**Table of formation energy, volume per atom and density for crystals that contain tantalum**

Below you find the formation energy, volume per atom and density of 9 crystals that contain tantalum. None of these values were measured. They were calculated with BEEF-vdW in VASP 6.6.1.

```
crystal,structure,formation energy (eV/atom),volume per atom (Å³),density (g/cm³)
TaPt,P4/mmm,-0.5869,16.56,18.849
Ta3Pt,Pm-3n,-0.3694,17.57,17.431
Ta2Ru,I4/mmm,-0.2957,16.81,15.245
TaPt2Mo5,P-4m2,-0.1431,16.13,13.520
HfTa3Si2,Fmm2,-0.5955,16.73,12.859
TaVGe,P4/nmm,-0.3350,15.43,10.923
ZrTaVN3,P-6,-1.0436,11.25,8.980
Ta2O5,Cmmm,-2.8666,14.19,7.385
TiTaSi4,F222,-0.4936,14.32,6.594
```

Which crystal has the highest density? The answer is TaPt, with 18.849 g/cm³. The lowest density is found for TiTaSi4, with 6.594 g/cm³. Now compare the density with the volume per atom. Crystals with a higher density mostly have a larger volume per atom as well. This is a tendency, not a strict rule. Take TaPt and Ta2Ru as a counterexample. Their density values are 18.849 g/cm³ and 15.245 g/cm³. Their volume per atom values are 16.56 Å³ and 16.81 Å³. So TaPt has the higher density, but its volume per atom is smaller. We can compute density from two numbers. The first is the mean atomic mass in u. The second is the volume per atom in Å³. Divide the first by the second and multiply by 1.6605. The result is the density in g/cm³. Some crystals contain platinum. There are 3 of them. On average, their density is 16.600 g/cm³. For the others, the average is 10.331 g/cm³.